## Bulk modulus and density for a set of crystals that contain tin

Listed below are 17 crystals that contain tin, each with its bulk modulus and density, all calculated with PBEsol as implemented in the unnamed plane-wave code.

| crystal | bulk modulus (GPa) | density (g/cm³) |
|---|---|---|
| Cu2GeSnO6 (R3) | 193.6 | 6.7 |
| ZnSnO3 (R-3) | 162.3 | 6.8 |
| CoSn (P6/mmm) | 146.3 | 9.0 |
| Zn3CdSn2O8 (Pm) | 144.7 | 6.7 |
| Ni3CuSn2 (P6/mmm) | 132.7 | 8.4 |
| InNi3Sn2 (P6/mmm) | 127.5 | 8.7 |
| NiAuPdSn (P3m1) | 124.3 | 11.3 |
| Ni2CuSn3 (R-3c) | 117.9 | 8.7 |
| SnPbC2 (P3m1) | 114.9 | 8.5 |
| CoSnPb (Ima2) | 101.7 | 11.2 |
| GaAg9Sn2 (P-3m1) | 101.5 | 10.0 |
| InAg6Sn (P4/mmm) | 101.4 | 10.2 |
| NiAgSn2 (P-3m1) | 97.0 | 8.7 |
| AuSnSb (Pmn2_1) | 79.4 | 9.6 |
| ZnSnAsP (Cc) | 66.8 | 5.1 |
| GeSnS2 (R-3m) | 66.0 | 5.0 |
| GeSn4Te5 (R-3m) | 48.8 | 6.6 |

Comparing the density with the bulk modulus across the table reveals no consistent pattern.

Calculations such as these do not indicate whether all of the crystals can be made. Certain of them exist solely on paper.